**A computational survey of band gaps in crystals of four elements**

For 15 crystals of four elements, the band gaps were determined by calculation. The method was G0W0@PBE and the code was VASP 6.6.1. The crystal structures had previously been relaxed with PBEsol. The column for mean atomic mass is taken from the formula and is not a result of the calculations.

```
crystal,structure,band gap (eV),mean atomic mass (u)
SiGeN2O,Cm,5.72,28.95
NaAgB2H8,P3m1,5.54,13.38
Sc2AlInO6,R3,5.45,32.77
Li2ScInO4,P-3m1,3.85,29.71
LaCuC2O6,R-3,2.93,32.25
InGaZnO4,R3m,2.82,44.85
VTl3SeS3,R3m,2.65,104.90
AlGa4InN6,P3m1,2.02,42.06
Al2B2PN3,P3m1,1.82,18.57
Al2In2AsP3,Pm,1.57,56.43
Al4SbAsP2,Cm,1.46,45.82
YSc2GaN4,I4/mmm,1.35,38.07
MgPbTeSe,R3m,0.91,109.52
TlBiTeSe,R3m,0.47,154.98
SnPbTeSe,R3m,0.18,133.12
```

On the whole, the data show an inverse tendency, with a smaller band gap mostly found alongside a higher mean atomic mass. VTl3SeS3 and YSc2GaN4 run counter to this tendency. The mean atomic mass of VTl3SeS3 (104.90 u) exceeds that of YSc2GaN4 (38.07 u), whereas the band gap of VTl3SeS3 (2.65 eV) is larger than that of YSc2GaN4 (1.35 eV). Among the 3 crystals that contain tellurium, the mean band gap is 0.52 eV. The remaining crystals have a mean of 3.10 eV.